## Results for crystals of space group P4/m that contain oxygen: bulk modulus and lattice parameter c

Below are the bulk modulus and lattice parameter c of 6 crystals of space group P4/m that contain oxygen, all calculated with PET-OMat-S in UPET.

```
crystal    bulk modulus (GPa)  c (Å)
Li2VSbO6               152.04  3.849
Li2BiSbO6              116.75  4.072
Li2TaAsO6              162.15  3.865
Li2TaSbO6              151.17  3.942
Li2TaPO6               180.84  3.842
Li2TaNbO6              144.79  3.953
```

Looking at lattice parameter c, Li2BiSbO6 comes out highest at 4.072 Å and Li2TaPO6 lowest at 3.842 Å. On the whole, the lattice parameter c falls as the bulk modulus rises in this table. Against this, Li2TaAsO6 has a higher bulk modulus than Li2VSbO6 (162.15 GPa against 152.04 GPa), while its lattice parameter c is larger: 3.865 Å against 3.849 Å. Each step down the group in Li2TaPO6 3.842 Å, Li2TaAsO6 3.865 Å, Li2TaSbO6 3.942 Å gives a higher value of the lattice parameter c. Whether all of these crystals can be made is not something these calculations tell us. Some are known only on paper.